### Results for films that contain silicon: work function and density of states near the Fermi level

This table covers 7 films that contain silicon. The work function and density of states near the Fermi level shown for each were computed with PBEsol, and the runs were done in GPAW. All calculations start from structures relaxed with LDA.

| crystal | crystal structure | film | work function (eV) | DOS within 0.2 eV of the Fermi level (states/eV per atom) |
|---|---|---|---|---|
| TiSiGe(010) | Fdd2 | 8.6 Å | 3.90 | 0.89 |
| CoSi2(111) | fluorite | 9.2 Å | 5.19 | 0.69 |
| Hf2Si(101) | I4/mcm | 14.0 Å | 3.54 | 0.57 |
| ZrPtSi2(100) | Pmn2_1 | 4.1 Å | 4.50 | 0.48 |
| Pt4Si2GeSn(100) | – | 7 Å, Sn at the surface | 4.78 | 0.37 |
| ZrPt4Si2Ge(100) | – | 7 Å, Zr at the surface | 4.08 | 0.36 |
| SiGe2C(11-20) | R3m | 8.8 Å | 4.53 | 0.30 |

In this table there is no clear relation between the density of states near the Fermi level and the work function. In this table, CoSi2(111) has the largest work function, at 5.19 eV, and Hf2Si(101) the smallest, at 3.54 eV.